## Values of mean nearest-neighbour distance and formation energy in a set of crystals that contain oxygen

All entries in the table come from r2SCAN calculations in the unnamed plane-wave code and give the mean nearest-neighbour distance and formation energy of 10 crystals that contain oxygen.

```
crystal    structure  mean nearest-neighbour distance (Å)  formation energy (eV/atom)
BaSrHf2O6     P4/mmm                               2.2362                     -3.6330
TaAlO4          Pbcn                               1.8863                     -3.2086
HfSiO4        I4_1md                               1.8029                     -3.1385
Sr2TiPbO6       P4mm                               2.0799                     -2.6316
HfGeO4         P-3m1                               1.7995                     -2.5054
Ca2Co2O5        Pbam                               1.9735                     -2.0804
Mn2NiO3        P-3m1                               2.1529                     -1.6441
ZnAl2SiO6     P4/mmm                               1.8969                     -1.3655
BaPdS2O         Cmcm                               2.2879                     -1.2048
Pt3TeO6           R3                               2.0227                     -0.2606
```

Values of formation energy range from -3.6330 eV/atom for BaSrHf2O6 to -0.2606 eV/atom for Pt3TeO6. The values of mean nearest-neighbour distance scatter without a clear dependence on formation energy. The 3 crystals that contain hafnium have a mean formation energy of -3.0923 eV/atom, the others one of -1.7708 eV/atom.

Such calculations leave open whether all of these crystals can be made. Several are so far only on paper.